## Calculated band gap, electron affinity and ionisation energy of sheets that contain oxygen

Here we collect 12 sheets that contain oxygen. For each one the table gives the band gap, electron affinity and ionisation energy, calculated with HSE06@PBE using GPAW. Before running these calculations, we relaxed all structures with r2SCAN.

```
crystal                      form  band gap (eV)  electron affinity (eV)  ionisation energy (eV)
BiClO                single layer            3.7                    4.41                    8.15
CdMoTeO6             single layer            4.7                    4.22                    8.88
SnO2                 single layer            4.4                    5.26                    9.65
BiBrO                single layer            3.3                    4.58                    7.93
SrO                  single layer            3.4                    1.13                    4.54
BiOF                 single layer            5.2                    2.76                    7.94
Tl2O      turned 180°, Tl over Tl            1.1                    3.99                    5.10
SnPHO3               single layer            5.2                    1.64                    6.88
WO2                  single layer            2.2                    4.47                    6.64
SbAsO4               single layer            5.1                    2.41                    7.55
SbPO4                single layer            5.9                    1.72                    7.67
ZrMo2O8              single layer            5.1                    4.89                    9.98
```

On the whole, a higher ionisation energy goes with a larger electron affinity in this table. Expect some exceptions. Compare BiOF with WO2: BiOF has a higher ionisation energy (7.94 eV versus 6.64 eV), and still its electron affinity of 2.76 eV is smaller than the 4.47 eV of WO2. Another exception is CdMoTeO6: it has a higher ionisation energy than BiBrO (8.88 eV versus 7.93 eV), but its electron affinity is smaller (4.22 eV versus 4.58 eV). Compare BiBrO and BiOF. Their ionisation energy is close (7.93 eV versus 7.94 eV), while their electron affinity is not (4.58 eV versus 2.76 eV).